### Crystals of two elements: effective hole mass, mean nearest-neighbour distance and band gap

Table 1 lists the effective hole mass, mean nearest-neighbour distance and band gap of 16 crystals of two elements, calculated at the rev-vdW-DF2 level with CP2K 2026.2. From the formula alone, the mean atomic mass is fixed, so it is not a computed result.

\begin{tabular}{lrrrrr}
\hline
crystal & structure & mean atomic mass (u) & hole mass (mₑ) & mean nearest-neighbour distance (Å) & band gap (eV) \\
\hline
CO2 & P4\_12\_12 & 14.67 & 1.431 & 1.384 & 6.5 \\
HfO2 & I4\_1/amd & 70.16 & 1.764 & 2.046 & 4.4 \\
GeO2 & P4\_12\_12 & 34.88 & 2.526 & 1.768 & 3.2 \\
CaSe & rock salt & 59.52 & 0.382 & 2.959 & 2.0 \\
TiO2 & rutile & 26.62 & 2.802 & 1.957 & 1.8 \\
MoO3 & Pnma & 35.99 & 1.663 & 1.778 & 1.7 \\
SiSe2 & C222\_1 & 62.01 & 1.712 & 2.315 & 1.7 \\
V2O5 & P2\_1/m & 25.98 & 2.658 & 1.709 & 1.5 \\
GaN & zinc blende & 41.87 & 0.309 & 1.972 & 1.4 \\
BP & wurtzite & 20.89 & 0.370 & 1.964 & 1.1 \\
BaSe3 & P4/mbm & 93.56 & 0.575 & 2.901 & 0.8 \\
MoTe2 & P6\_3/mmc & 117.05 & 1.285 & 2.755 & 0.7 \\
WS3 & P-42\_1m & 70.00 & 1.146 & 2.181 & 0.7 \\
SiGe2 & I-4m2 & 57.78 & 0.088 & 2.443 & 0.5 \\
SiSn & zinc blende & 73.40 & 0.066 & 2.634 & 0.5 \\
Si3Ge7 & R3m & 59.27 & 0.055 & 2.441 & 0.3 \\
\hline
\end{tabular}

At 2.802 mₑ, the effective hole mass of TiO2 is the largest in the table. That of Si3Ge7, 0.055 mₑ, is the smallest. Across the table, band gap and effective hole mass broadly rise together. For CO2 and V2O5, the trend does not hold: the band gap is 6.5 eV for CO2 and 1.5 eV for V2O5, whereas the effective hole mass is 1.431 mₑ and 2.658 mₑ, respectively, so the effective hole mass of CO2 is smaller.